We calculated the lattice parameter a and elastic constant C44 of 9 crystals of space group Fd-3m with PBE, using GPAW, and collected the results in the table below.

```
crystal   a (Å)  C44 (GPa)
Si3N4      7.81        321
Ge3N4      8.32        214
Sn3N4      9.11        127
Sr2Ta2O7  10.74        110
Ba2Ta2O7  11.00        104
SiO2       7.50         78
Ta2Zn2O7  10.29         63
AlH3       9.05         36
SnO2       8.89         24
```

The highest elastic constant C44 in the table belongs to Si3N4 (321 GPa), and the lowest to SnO2 (24 GPa). The lattice parameter a and the elastic constant C44 appear unrelated in this table, at least in any clear way.

Going down the group in the series Si3N4 321 GPa, Ge3N4 214 GPa, Sn3N4 127 GPa, the elastic constant C44 decreases at every step. On average, the elastic constant C44 is 221 GPa for the 3 crystals that contain nitrogen and 69 GPa for all others.